## Computed values of surface energy and electron affinity for films that contain antimony

The table lists the surface energy and electron affinity of 16 films that contain antimony, calculated with r2SCAN in GPAW.

| crystal | crystal structure | film | surface energy (J/m²) | electron affinity (eV) |
|---|---|---|---|---|
| AlGa2Sb3(100) | I-4m2 | 6.6 Å | 0.62 | 4.65 |
| AlGa4Sb5(100) | Imm2 | 6.6 Å | 0.62 | 4.61 |
| AlSb(11-20) | wurtzite | 6.5 Å | 0.62 | 4.46 |
| Al2GaSb2As(100) | Imm2 | 10.7 Å | 0.64 | 4.20 |
| NbFeSb(110) | half-Heusler | 4.2 Å | 1.99 | 4.10 |
| Al2InSb3(010) | Imm2 | 13.3 Å | 0.64 | 4.09 |
| Al4GaSb5(100) | Imm2 | 8.7 Å | 0.64 | 4.04 |
| GaAlSb2(010) | Pmc2_1 | 22.5 Å | 0.57 | 4.00 |
| GaIn2SbAs2(100) | Imm2 | 8.6 Å | 0.55 | 3.83 |
| Al2Ga3Sb5(100) | Imm2 | 4.3 Å | 0.50 | 3.76 |
| InSb(110) | zinc blende | 4.7 Å | 0.38 | 3.71 |
| GaSb(10-10) | wurtzite | 3.8 Å | 0.42 | 3.67 |
| Al3SbAs2(11-20) | P3m1 | 4.1 Å | 0.58 | 3.62 |
| Al2SbP(11-20) | R3m | 4.1 Å | 0.55 | 3.61 |
| NaZnSb(100) | P4/nmm | 8.8 Å | 0.41 | 3.11 |
| NaSbO2(110) | C2/c | 9.2 Å | 0.35 | 1.97 |

In general, the electron affinity is larger where the surface energy is higher. NbFeSb(110) departs from this tendency: its surface energy is higher than that of AlGa2Sb3(100) (1.99 J/m² against 0.62 J/m²), yet its electron affinity is smaller (4.10 eV against 4.65 eV). The surface energy ranges from 0.35 J/m² for NaSbO2(110) to 1.99 J/m² for NbFeSb(110).